## Electronic permittivity and density across crystals of two elements

Below are the electronic permittivity and density of 6 crystals of two elements. None of these numbers are measured. They come from SOGGA calculations done in VASP.

```
crystal,structure,electronic relative permittivity,density (g/cm³)
TeO3,R-3c,5.256,6.3
HfO2,rutile,4.744,9.5
GeO2,rutile,4.384,6.2
Y2O3,R-3c,4.259,5.3
SiO2,rutile,3.486,4.2
Al2O3,R-3c,3.293,4.0
```

Crystals with a higher density tend to have a higher electronic permittivity as well, though this is a tendency rather than a strict rule. The trend does not hold everywhere. HfO2 has a higher density than TeO3 (9.5 g/cm³ vs. 6.3 g/cm³), and still its electronic permittivity (4.744) is lower than that of TeO3 (5.256). The highest electronic permittivity in the table belongs to TeO3 (5.256), and the lowest to Al2O3 (3.293).